### Calculated volume per atom, maximum zone-centre phonon frequency without LO shift, shear modulus and elastic constant C11 of crystals that contain silicon

The volume per atom, maximum zone-centre phonon frequency without LO shift, shear modulus and elastic constant C11 of 12 crystals that contain silicon are shown below. They were computed with SevenNet at the SevenNet-0 level.

<table>
<tr><th>crystal</th><th>structure</th><th>volume per atom (Å³)</th><th>max. phonon at Γ, no LO shift (cm⁻¹)</th><th>shear modulus (GPa)</th><th>C11 (GPa)</th></tr>
<tr><td>Si3Ge2Sn</td><td>P3m1</td><td>23.52</td><td>405.88</td><td>23.9</td><td>94.66</td></tr>
<tr><td>Y2Si3As4O3</td><td>P-42_1m</td><td>20.62</td><td>731.16</td><td>16.9</td><td>92.12</td></tr>
<tr><td>Zr3Ni2PdSi3</td><td>P3m1</td><td>17.76</td><td>358.72</td><td>20.6</td><td>165.87</td></tr>
<tr><td>Pd2Si</td><td>antifluorite</td><td>15.79</td><td>269.60</td><td>43.5</td><td>225.54</td></tr>
<tr><td>Si3SnC2</td><td>P3m1</td><td>15.58</td><td>822.60</td><td>32.9</td><td>94.95</td></tr>
<tr><td>Pd6Si2Ge</td><td>P-6</td><td>14.92</td><td>312.21</td><td>25.1</td><td>196.35</td></tr>
<tr><td>CoPdW8Si2</td><td>P422</td><td>14.86</td><td>472.06</td><td>59.9</td><td>343.53</td></tr>
<tr><td>Si3C</td><td>R3m</td><td>14.47</td><td>682.70</td><td>44.7</td><td>150.63</td></tr>
<tr><td>Ti3Co3SiGe2</td><td>P-6</td><td>13.55</td><td>353.78</td><td>49.0</td><td>215.25</td></tr>
<tr><td>TiTaSiC</td><td>R3m</td><td>13.42</td><td>596.12</td><td>70.7</td><td>269.69</td></tr>
<tr><td>Ti3Co3Si2Ge</td><td>P-62m</td><td>13.31</td><td>360.51</td><td>53.9</td><td>232.99</td></tr>
<tr><td>HfNbSi2O8</td><td>I-4</td><td>9.85</td><td>796.69</td><td>86.8</td><td>386.82</td></tr>
</table>

Of the crystals in the table, HfNbSi2O8 has the highest elastic constant C11, at 386.82 GPa. Y2Si3As4O3 has the lowest, at 92.12 GPa. The elastic constant C11 and the shear modulus tend to rise together. A higher elastic constant C11 usually goes with a higher shear modulus. The tendency does not hold for Zr3Ni2PdSi3 and Si3SnC2. The elastic constant C11 of Zr3Ni2PdSi3 is higher: 165.87 GPa against 94.95 GPa. But its shear modulus is lower: 20.6 GPa against 32.9 GPa.